Results for crystals of space group P-3m1 that contain selenium: lattice parameter a and formation energy

In the table that follows, 10 crystals of space group P-3m1 that contain selenium are listed together with their lattice parameter a and formation energy. These values were not measured but calculated, with PBE+D3(BJ) in VASP 6.6.1.

| crystal | a (Å) | formation energy (eV/atom) |
|---|---|---|
| La2SeS2 | 4.593 | -1.6676 |
| Y2SeS2 | 4.288 | -1.6389 |
| Zr3Se2S4 | 3.665 | -1.5506 |
| Sc2SeS2 | 4.005 | -1.5132 |
| TiPb2Se2S4 | 3.670 | -0.4361 |
| Sn3Se4S2 | 3.783 | -0.4109 |
| GaTlSeS | 3.844 | -0.3408 |
| Li2Ag4Se3 | 4.134 | -0.2690 |
| Ge3Se2S4 | 3.470 | -0.2636 |
| Bi3Te2Se | 4.356 | -0.2268 |

In this table, knowing the formation energy of a crystal said little about its lattice parameter a. The values of the lattice parameter a spanned the range between Ge3Se2S4, with 3.470 Å, and La2SeS2, with 4.593 Å. The lattice parameter a increased step by step along the series Sc2SeS2 4.005 Å, Y2SeS2 4.288 Å, La2SeS2 4.593 Å, in which one element moved down its group and nothing else changed.